## Overview of isotopically pure lattice thermal conductivity at 300 K, volume per atom and elastic constant C11 in crystals of space group P-4m2

Values of isotopically pure lattice thermal conductivity at 300 K, volume per atom and elastic constant C11 were calculated for 6 crystals of space group P-4m2 using PBEsol in VASP 6.6.1 and are tabulated here.

| crystal | lattice thermal conductivity at 300 K, single isotopes (W/(m K)) | volume per atom (Å³) | C11 (GPa) |
|---|---|---|---|
| HgZnTe2 | 2.56 | 31.10 | 72.65 |
| Zn2TeSe | 13.02 | 25.12 | 98.25 |
| MgZnS2 | 17.40 | 20.84 | 109.68 |
| Be4Te3Se | 66.30 | 20.76 | 128.52 |
| GaAl3N4 | 119.60 | 10.70 | 393.14 |
| B2SbAs | 357.23 | 15.72 | 266.78 |

In this table, elastic constant C11 and volume per atom give opposite orderings of the crystals, with no exceptions. Splitting the table, the 3 crystals that contain zinc give a mean volume per atom of 25.69 Å³ and the others a mean of 15.73 Å³.